# Crystals that contain carbon: longitudinal speed of sound, bulk modulus and density

Values: longitudinal speed of sound, bulk modulus and density of 12 crystals that contain carbon, obtained from PET-OMAD-S calculations run in UPET 0.3.1.

| crystal | structure | longitudinal speed of sound (km/s) | bulk modulus (GPa) | density (g/cm³) |
|---|---|---|---|---|
| Si5SnC6 | Cm | 9.7 | 196.38 | 4.091 |
| Si4SnC5 | I-4m2 | 9.6 | 195.78 | 4.267 |
| TiNbC2 | P2/m | 8.4 | 252.25 | 6.537 |
| HfTi2C2N | P-3m1 | 7.6 | 246.82 | 8.255 |
| Ti4Ta2NbMoC8 | Pm | 7.5 | 263.56 | 8.423 |
| Si7Ge2C | Cm | 7.3 | 95.52 | 3.259 |
| TiTaSiC3 | C222_1 | 6.6 | 193.41 | 6.533 |
| Ga4C3 | R-3m | 6.5 | 139.56 | 6.050 |
| Ta3VC4 | Pmmm | 6.4 | 300.81 | 12.717 |
| Ta3W3C5 | Cm | 6.0 | 326.40 | 15.598 |
| HfTaVC2 | R3m | 5.7 | 206.38 | 11.775 |
| HfTa2CN2 | P3m1 | 5.6 | 275.81 | 14.661 |

Where the density is higher, the longitudinal speed of sound tends to be lower. TiNbC2 goes against this: its density is higher than that of Si7Ge2C (6.537 g/cm³ against 3.259 g/cm³), yet its longitudinal speed of sound is higher (8.4 km/s against 7.3 km/s).